Degrees of spin polarisation near the Fermi level of crystals that contain cobalt

Collected here are 10 crystals that contain cobalt together with their degrees of spin polarisation near the Fermi level, as calculated in VASP with r2SCAN. All structures had been relaxed with PBEsol before the properties were calculated with a different method. Unlike the other columns, the mean atomic mass is not calculated but taken from the chemical formula.

\begin{tabular}{lrrr}
\hline
crystal & structure & mean atomic mass (u) & degree of spin polarisation (\%) \\
\hline
ScCo5 & P6/mmm & 56.60 & 73 \\
FeCo6Sb & P4/mmm & 66.40 & 60 \\
FeCoPd & P-3m1 & 73.73 & 60 \\
AlFe3Co2 & P4/mmm & 52.06 & 56 \\
Al2Co3Cu3 & Amm2 & 52.68 & 54 \\
Co5Ru & C2/m & 65.96 & 47 \\
ScInCo6N2 & P4/mmm & 54.14 & 46 \\
MnCo2NiB4 & Pm & 34.34 & 45 \\
Al2CoNi & P2/m & 42.90 & 36 \\
CoIr2 & C2/c & 147.79 & 2 \\
\hline
\end{tabular}

For these crystals, there is no evident connection between the degree of spin polarisation near the Fermi level and the mean atomic mass. At 73 %, the degree of spin polarisation near the Fermi level of ScCo5 is the highest in the table. At the other end stands CoIr2, whose degree of spin polarisation near the Fermi level of 2 % is the lowest.